# Calculated transverse speed of sound, elastic constant C13, longitudinal speed of sound and density of crystals that contain aluminium

The table below lists the transverse speed of sound, elastic constant C13, longitudinal speed of sound and density of 17 crystals that contain aluminium, calculated with MACE-MPA-0 in MACE 0.3.16.

| crystal | structure | transverse speed of sound (km/s) | C13 (GPa) | longitudinal speed of sound (km/s) | density (g/cm³) |
|---|---|---|---|---|---|
| Al2AsPO8 | I-4 | 3.013 | 15.81 | 4.687 | 2.4 |
| RbAlGeO4 | P6_3 | 3.081 | 32.13 | 5.383 | 3.5 |
| SrZnAl2As | P3m1 | 1.480 | 29.74 | 3.609 | 4.0 |
| Y3AlO6 | R3 | 3.705 | 92.48 | 6.970 | 5.0 |
| AlGaInSb3 | P3m1 | 2.098 | 25.75 | 3.882 | 5.0 |
| Al2BiAs | P-4m2 | 2.014 | 43.47 | 3.943 | 5.0 |
| Ti2Cr2AlN3 | P6_3mc | 4.479 | 132.79 | 7.902 | 5.4 |
| Al2Pd | P-62m | 2.715 | 94.61 | 5.587 | 5.8 |
| Ti2MnAl2FeNi2 | P-4m2 | 3.539 | 109.49 | 6.335 | 6.3 |
| CrAlMoC | P6_3mc | 3.925 | 124.49 | 7.007 | 6.4 |
| AlIn2RuO6 | R-3 | 3.006 | 90.56 | 5.855 | 6.7 |
| Al2CoNi3 | P4mm | 2.932 | 147.76 | 5.846 | 6.9 |
| AlNiCu2 | R-3m | 2.864 | 79.44 | 5.426 | 7.1 |
| TiAl2Ru3 | P4/mmm | 3.822 | 104.02 | 6.696 | 8.1 |
| TiAlWC | P6_3mc | 3.779 | 127.27 | 6.662 | 8.4 |
| CrAlWC | P6_3mc | 3.400 | 139.78 | 6.188 | 9.2 |
| AlAu2BiO4 | P-3m1 | 1.605 | 91.98 | 3.860 | 9.8 |

The elastic constant C13 ranges from 15.81 GPa for Al2AsPO8 to 147.76 GPa for Al2CoNi3. The longitudinal speed of sound tends to be higher where the elastic constant C13 is higher, although the trend is not strict. One departure from the trend involves Al2CoNi3 and Y3AlO6: Al2CoNi3 has the higher elastic constant C13 of the two (147.76 GPa versus 92.48 GPa) but the lower longitudinal speed of sound (5.846 km/s versus 6.970 km/s). The trend is also broken by AlAu2BiO4 relative to RbAlGeO4: despite a higher elastic constant C13 (91.98 GPa versus 32.13 GPa), AlAu2BiO4 shows a longitudinal speed of sound of 3.860 km/s, which is lower than the 5.383 km/s of RbAlGeO4. Those 3 crystals that contain arsenic show a mean elastic constant C13 of 29.67 GPa, whereas the others show 99.47 GPa. Despite a similar elastic constant C13, 92.48 GPa for Y3AlO6 and 91.98 GPa for AlAu2BiO4, the two crystals differ considerably in longitudinal speed of sound: 6.970 km/s and 3.860 km/s.